Each row is one of 10 films that contain sodium, with its calculated minimum direct gap and ionisation energy. The method was HSE06@PBE, and the program was GPAW 26.7.0. Before these calculations, each structure was relaxed with r2SCAN.

```
crystal         crystal structure    film  minimum direct gap (eV)  ionisation energy (eV)
Na2PtC2(11-20)              P-3m1   4.5 Å                    1.563                   3.518
NaBiS2(11-20)                R-3m  12.2 Å                    2.398                   5.269
Na3PN2O6(010)                Imm2  15.7 Å                    4.163                   6.498
NaYS2(11-20)                 R-3m   3.9 Å                    4.170                   6.305
NaHO(010)                  P2_1/m  10.1 Å                    4.385                   5.639
NaNO2(100)                   Imm2   5.3 Å                    4.411                   6.583
Na2Be2O3(001)              P2_1/c   9.8 Å                    4.656                   6.027
NaReO4(101)                I4_1/a   9.8 Å                    5.427                   8.245
NaCNO(11-20)                  R3m   6.9 Å                    5.978                   7.253
NaCl(001)               rock salt   5.6 Å                    6.399                   7.862
```

- NaCl(001) has the largest minimum direct gap in the table, 6.399 eV. Na2PtC2(11-20) has the smallest minimum direct gap, 1.563 eV.
- Crystals with a higher ionisation energy tend to have a larger minimum direct gap.
- One exception is Na3PN2O6(010). Its ionisation energy is higher than that of NaHO(010), 6.498 eV against 5.639 eV. Yet its minimum direct gap is smaller, 4.163 eV against 4.385 eV.